## Crystals that contain selenium and their band gaps

The band gaps given below for 19 crystals that contain selenium were obtained from SCAN calculations performed with GPAW 26.7.0. Structural relaxation had been carried out with PBEsol before the present calculations. The mean atomic mass requires no calculation, being determined by the composition of each crystal.

```
crystal      structure  mean atomic mass (u)  band gap (eV)
Mg3ZnSe4         Pm-3m                    57          0.000
Mg3ZnSe4         P-6m2                    57          1.215
Cr2CuSe4        spinel                    69          0.000
ZnCu2GeSe4       I-42m                    73          0.000
Sn4Se3S5            Cm                    73          0.745
Si2GeSnSe8          P2                    73          1.533
ZnGa2Se4           I-4                    74          1.944
Ga2CuAgSe4         I-4                    78          0.475
HgAl2Se4           I-4                    81          1.927
Ge3SnSe4          Cmmm                    82          0.000
ZrSe2         P4_2/nmc                    83          0.768
GaAgSe2          I-42d                    84          0.661
Ga2In2TeSe3       Fmm2                    92          0.000
SnSe2           rutile                    92          0.000
ZnCd3Te2Se2         Pm                   102          0.814
TlCuSe2          I-42d                   106          0.000
AuSbSeS           Amm2                   107          0.000
Pb2SeS          Pmn2_1                   131          0.442
CdPbTeSe           R3m                   132          0.152
```

Although the mean atomic mass is nearly identical for HgAl2Se4 (81 u) and Ge3SnSe4 (82 u), their band gaps differ markedly, at 1.927 eV and 0.000 eV. We find no consistent trend linking the band gap to the mean atomic mass among the entries listed.